## Computed electron affinity and mean nearest-neighbour distance of sheets that contain sulfur

The following data cover 11 sheets that contain sulfur. For each, the table gives the electron affinity and mean nearest-neighbour distance, calculated with r2SCAN+D3(BJ)-ATM in the unnamed code.

| crystal | form | electron affinity (eV) | mean nearest-neighbour distance (Å) |
|---|---|---|---|
| TiS3 | single layer | 5.0 | 2.242 |
| ZrHfSn2S8 | single layer | 5.3 | 2.539 |
| NbReMoS6 | single layer | 4.6 | 2.399 |
| ZrS3 | single layer | 4.8 | 2.337 |
| MoS2 | single layer | 4.4 | 2.402 |
| BiSbS3 | single layer | 5.0 | 2.606 |
| WS2 | 2 layers | 4.0 | 2.406 |
| ZrHfS4 | single layer | 5.2 | 2.547 |
| GaS | 4 layers | 3.9 | 2.328 |
| V2Pd3S8 | 2 layers | 5.4 | 2.175 |
| CaBiS2F | single layer | 4.0 | 2.495 |

The largest mean nearest-neighbour distance in the table belongs to BiSbS3 (2.606 Å). The smallest mean nearest-neighbour distance belongs to V2Pd3S8 (2.175 Å). The mean nearest-neighbour distance does not follow the electron affinity in any clear way across the crystals listed.